The table lists the band gaps of 8 crystals that contain sulfur, calculated with PBEsol in FLEUR MaX-R8.1. The mean atomic mass is not a calculated result. It follows from the formula.

```
crystal	structure	band gap (eV)	mean atomic mass (u)
CdHg3TeS3	Pmm2	0.000	117.25
BePbSeS	Pmm2	0.000	81.81
TiWPS	P-6m2	0.000	73.69
AgGaS2	R3m	0.591	60.43
ZnGeS2	R-3m	0.000	50.53
ZnS	NiAs type	0.287	48.72
MnS	R-3m	0.347	43.50
LiBeAgS2	I-4m2	1.535	37.59
```

In most cases, the mean atomic mass is lower where the band gap is larger. AgGaS2 runs against this: its band gap is larger than that of ZnS (0.591 eV against 0.287 eV), yet its mean atomic mass is higher (60.43 u against 48.72 u).